# Crystals of space group Fm-3m that contain carbon and their calculated lattice parameter a and density

MACE-MPA-0 calculations with MACE 0.3.16 were performed for 8 crystals of space group Fm-3m that contain carbon, and the resulting lattice parameter a and density are given in the table. Unlike the other quantities, the mean atomic mass is fixed by the chemical formula and requires no calculation.

| crystal | a (Å) | density (g/cm³) | mean atomic mass (u) |
|---|---|---|---|
| ZnFe6HgC2 | 7.68 | 9.18 | 63 |
| Sc6InSnC2 | 9.06 | 4.71 | 53 |
| Mn8CN | 7.52 | 7.27 | 47 |
| Mn6AlGaC2 | 7.71 | 6.54 | 45 |
| MgSc6CdC2 | 9.13 | 3.76 | 43 |
| Cs2LiIrC6N6 | 10.82 | 3.26 | 39 |
| Cs2CdFeC6N6 | 10.79 | 3.12 | 37 |
| Ca6SiCO2 | 9.35 | 2.54 | 31 |

In most cases, the lattice parameter a is smaller where the density is higher. An exception is provided by Cs2LiIrC6N6 and Ca6SiCO2: Cs2LiIrC6N6 has the higher density (3.26 g/cm³ against 2.54 g/cm³), yet its lattice parameter a is larger (10.82 Å against 9.35 Å). The upper end of the lattice parameter a range is occupied by Cs2LiIrC6N6 (10.82 Å) and the lower end by Mn8CN (7.52 Å).